**Table of density, lattice parameter b and lattice parameter a for crystals of space group Pm that contain sulfur**

The following density, lattice parameter b and lattice parameter a of 9 crystals of space group Pm that contain sulfur were calculated with tblite at the GFN1-xTB level. The mean atomic mass is not a calculated result but follows from the formula.

| crystal | density (g/cm³) | b (Å) | a (Å) | mean atomic mass (u) |
|---|---|---|---|---|
| Nb2Mo2SeS5 | 5.9 | 3.3144 | 6.17 | 61.70 |
| TaMo3Se2S6 | 6.4 | 3.2570 | 5.67 | 68.26 |
| TaMo3Se3S5 | 6.6 | 3.2800 | 5.69 | 72.17 |
| W2Mo2SeS7 | 6.9 | 3.2375 | 5.62 | 71.91 |
| Nb2Mo2Se5S | 7.1 | 3.3866 | 6.37 | 80.46 |
| WMoSe2S2 | 7.6 | 3.2703 | 5.66 | 83.64 |
| W2Mo2Se7S | 8.3 | 3.3111 | 5.73 | 95.37 |
| W4Se3S5 | 8.9 | 3.2275 | 5.58 | 94.38 |
| ReW3Se6S2 | 9.7 | 3.2299 | 5.68 | 106.31 |

As a rule, though not strictly, lattice parameters a and lattice parameters b rise together in this table. ReW3Se6S2 and WMoSe2S2 go against this tendency: ReW3Se6S2 has the larger lattice parameter a (5.68 Å against 5.66 Å), yet its lattice parameter b is smaller (3.2299 Å against 3.2703 Å).